Bulk modulus, Young's modulus and elastic constant C11 for a set of crystals that contain arsenic

For 11 crystals that contain arsenic, we calculated the bulk modulus, Young's modulus and elastic constant C11 with LDA, using ABINIT. The results are collected in the table below.

| crystal | bulk modulus (GPa) | Young's modulus (GPa) | C11 (GPa) |
|---|---|---|---|
| NbFeAs (half-Heusler) | 218.5 | 276 | 372.53 |
| ZrCoAs (half-Heusler) | 177.7 | 238 | 316.99 |
| Al2BAsP2 (I-4m2) | 101.1 | 142 | 184.64 |
| Al2GaAsP2 (I-4m2) | 84.5 | 120 | 158.00 |
| LiZnAs (half-Heusler) | 66.4 | 116 | 119.46 |
| Al3As2P (I-4m2) | 79.7 | 111 | 147.04 |
| Al2InAsP2 (I-4m2) | 78.6 | 104 | 142.12 |
| Al3SbAs2 (I-4m2) | 67.8 | 94 | 125.09 |
| Al2SbAs (P-4m2) | 64.4 | 89 | 118.48 |
| In3As2P (I-4m2) | 63.4 | 77 | 109.35 |
| NaLi2As (Heusler) | 39.7 | 73 | 70.90 |

Every crystal holds the same rank in the elastic constant C11 as in the bulk modulus. The bulk modulus ranges from 39.7 GPa for NaLi2As to 218.5 GPa for NbFeAs.